Calculated surface energy, density of states near the Fermi level, band gap and work function of films with (100) faces that contain nitrogen

This table summarizes surface energy, density of states near the Fermi level, band gap and work function of 12 films with (100) faces that contain nitrogen, as computed at the r2SCAN level with VASP 6.6.1.

```
crystal	crystal structure	film	surface energy (J/m²)	DOS within 0.2 eV of the Fermi level (states/eV per atom)	band gap (eV)	work function (eV)
Zr2HfTi3N6(100)	C2/m	9.3 Å	2.62	0.435	0.0	2.6
Ti5VN6(100)	C2/m	12.6 Å	1.29	0.440	0.0	2.9
ZrHf3Ti2N6(100)	C2/m	14.1 Å	2.96	0.406	0.0	3.0
Nb3MoCN2(100)	I4mm	8.7 Å	1.48	0.526	0.0	3.3
HfTiN2(100)	C2/m	13.9 Å	2.84	0.428	0.0	3.5
Ti3MoN2(100)	Imm2	8.3 Å	1.98	0.681	0.0	3.6
Ti2VMoN2(100)	Imm2	6.0 Å	2.04	0.940	0.0	3.6
ZrHfN(100)	Cmmm	15.0 Å	2.27	0.563	0.0	3.6
Hf2TiN3(100)	P2_1/m	16.2 Å	2.70	0.393	0.0	4.0
Nb2CN(100)	Imm2	4.5 Å	2.92	0.684	0.0	4.0
Au4IN(100)	I-4m2	10.8 Å	0.46	0.087	0.0	4.3
V8N(100)	P4_2/mnm	17.2 Å	2.91	1.006	0.0	4.8
```

The highest surface energy in the table belongs to ZrHf3Ti2N6(100) (2.96 J/m²), the lowest to Au4IN(100) (0.46 J/m²). We see no systematic dependence of surface energy on density of states near the Fermi level here.

On average, surface energy is 2.68 J/m² for the 5 crystals that contain hafnium and 1.87 J/m² for the rest. With a density of states near the Fermi level of 0.435 states/eV per atom, Zr2HfTi3N6(100) is close to Ti5VN6(100) (0.440 states/eV per atom). Their surface energies, however, are 2.62 J/m² and 1.29 J/m².